Crystals of four elements: computed minimum direct gap, density, volume per atom and formation energy

Using GPAW 26.7.0 at the r2SCAN level, we obtain the minimum direct gap, density, volume per atom and formation energy of 14 crystals of four elements, listed in the table.

| crystal | structure | minimum direct gap (eV) | density (g/cm³) | volume per atom (Å³) | formation energy (eV/atom) |
|---|---|---|---|---|---|
| AlInTlAs3 | Cm | 0.2 | 5.859 | 27.0 | -0.32 |
| Ge2Sb2Te4S | Cm | 0.5 | 5.578 | 30.8 | -0.05 |
| CdSiSbAs | I2_12_12_1 | 0.5 | 5.191 | 27.0 | -0.07 |
| AlCdSbS | R3m | 0.7 | 4.469 | 27.2 | -0.60 |
| BeAl2P2S | P-6m2 | 1.3 | 2.324 | 18.7 | -0.41 |
| BaCaFeH6 | F-43m | 1.8 | 3.758 | 11.7 | -0.51 |
| Cd4P6ICl | C2 | 1.8 | 4.706 | 23.5 | -0.43 |
| Sr3Zr2PbO9 | P4/mmm | 2.3 | 6.100 | 14.5 | -2.99 |
| KScHf2O6 | P4/mmm | 2.5 | 6.715 | 13.3 | -3.19 |
| Hf2TiSnO8 | I-42m | 2.7 | 8.290 | 10.9 | -3.09 |
| Ba2ScNbO6 | Fm-3m | 3.2 | 6.031 | 14.0 | -3.42 |
| Li2CdSiS4 | I-42m | 3.3 | 2.849 | 20.6 | -1.14 |
| ZrHf2SiO8 | Pm | 3.4 | 7.305 | 11.4 | -3.39 |
| Cs2NaSbCl6 | Fm-3m | 3.6 | 3.314 | 31.2 | -1.80 |

The minimum direct gap is largest for Cs2NaSbCl6, at 3.6 eV, and smallest for AlInTlAs3, at 0.2 eV. The minimum direct gap and the formation energy tend to run in opposite directions: where the minimum direct gap is larger, the formation energy is usually lower.

A case that does not fit is the comparison of Li2CdSiS4 (minimum direct gap 3.3 eV, formation energy -1.14 eV/atom) with KScHf2O6 (minimum direct gap 2.5 eV, formation energy -3.19 eV/atom), where the larger minimum direct gap is accompanied by a higher formation energy. Cs2NaSbCl6 and Ba2ScNbO6 contradict the tendency too. The minimum direct gap is 3.6 eV for Cs2NaSbCl6 and 3.2 eV for Ba2ScNbO6, so Cs2NaSbCl6 has the larger minimum direct gap, yet the formation energy of Cs2NaSbCl6, at -1.80 eV/atom, is higher than the value of -3.42 eV/atom for Ba2ScNbO6. Averaging over the 3 crystals that contain aluminium, we obtain a minimum direct gap of 0.7 eV. The remaining crystals average 2.3 eV.